### Crystals that contain sulfur, calculated volume per atom, minimum optical phonon frequency and maximum zone-centre phonon frequency without LO shift

For 14 crystals that contain sulfur, volume per atom, minimum optical phonon frequency and maximum zone-centre phonon frequency without LO shift were calculated with LDA using SIESTA. The results are tabulated below.

| crystal | structure | volume per atom (Å³) | min. optical phonon at Γ (cm⁻¹) | max. phonon at Γ, no LO shift (cm⁻¹) |
|---|---|---|---|---|
| Cd4TeSe2S | P3m1 | 27.92 | 20.6 | 287 |
| InSbTe2S | R3m | 27.34 | 56.6 | 213 |
| CdHgSeS | P3m1 | 26.16 | 18.2 | 273 |
| Pb2SeS | Amm2 | 25.79 | 31.8 | 204 |
| Cd2SeS | P3m1 | 25.73 | 34.8 | 280 |
| Sn3Se5S | P31m | 24.41 | 46.6 | 283 |
| ZnCd2SeS2 | I-4m2 | 23.31 | 38.7 | 310 |
| MgCdS2 | P3m1 | 23.02 | 54.9 | 342 |
| ZnCdHgS3 | P3m1 | 22.07 | 20.0 | 352 |
| CdPbS2 | R-3m | 22.05 | 75.6 | 260 |
| ZnPbS2 | R-3m | 20.00 | 84.9 | 283 |
| Zr3HfS8 | P-43m | 19.59 | 19.9 | 392 |
| LiAlS2 | P3m1 | 18.95 | 78.2 | 567 |
| ZrSO | P4/nmm | 13.25 | 175.5 | 585 |

A higher maximum zone-centre phonon frequency without LO shift generally goes with a smaller volume per atom in this set. Against this tendency, Cd4TeSe2S has a higher maximum zone-centre phonon frequency without LO shift than CdPbS2 (287 cm⁻¹ against 260 cm⁻¹) and still a larger volume per atom (27.92 Å³ against 22.05 Å³). MgCdS2 is a further exception: its maximum zone-centre phonon frequency without LO shift is higher than that of ZnPbS2 (342 cm⁻¹ against 283 cm⁻¹), yet its volume per atom is larger (23.02 Å³ against 20.00 Å³). With almost equal maximum zone-centre phonon frequency without LO shift, 287 cm⁻¹ for Cd4TeSe2S and 283 cm⁻¹ for ZnPbS2, the two differ clearly in volume per atom: 27.92 Å³ against 20.00 Å³. Of the crystals listed, Cd4TeSe2S has the largest volume per atom (27.92 Å³) and ZrSO the smallest volume per atom (13.25 Å³). The 6 crystals that contain selenium have a mean volume per atom of 25.55 Å³, the others one of 20.78 Å³. Whether every crystal listed here can be made is not settled by these calculations. Some are known only on paper.